### The mean nearest-neighbour distance and elastic constant C13 of crystals that contain selenium

The table covers 8 crystals that contain selenium. For each one it lists the mean nearest-neighbour distance and elastic constant C13, as calculated in MACE with MACE-MPA-0.

\begin{tabular}{lrr}
\hline
crystal & mean nearest-neighbour distance (Å) & C13 (GPa) \\
\hline
MgZnSe2 (P6\_3mc) & 2.520 & 31 \\
VCr2AlSe6 (R3) & 2.533 & 26 \\
KLaRu2Se6 (P4/mmm) & 2.644 & 53 \\
KSe3Cl (R3m) & 2.659 & 3 \\
Hg4Te2SeS (P3m1) & 2.740 & 24 \\
LuTlSeS (R3m) & 2.870 & 21 \\
HgSn3Se4 (R-3m) & 2.959 & 41 \\
SnPb2SeS2 (P3m1) & 2.984 & 35 \\
\hline
\end{tabular}

Knowing the mean nearest-neighbour distance of a crystal here tells you little about its elastic constant C13. Of all the crystals listed, KLaRu2Se6 has the highest elastic constant C13 (53 GPa) and KSe3Cl the lowest (3 GPa). Take KLaRu2Se6 and KSe3Cl. Their mean nearest-neighbour distances are close, 2.644 Å and 2.659 Å, while their elastic constants C13 are clearly apart, 53 GPa and 3 GPa.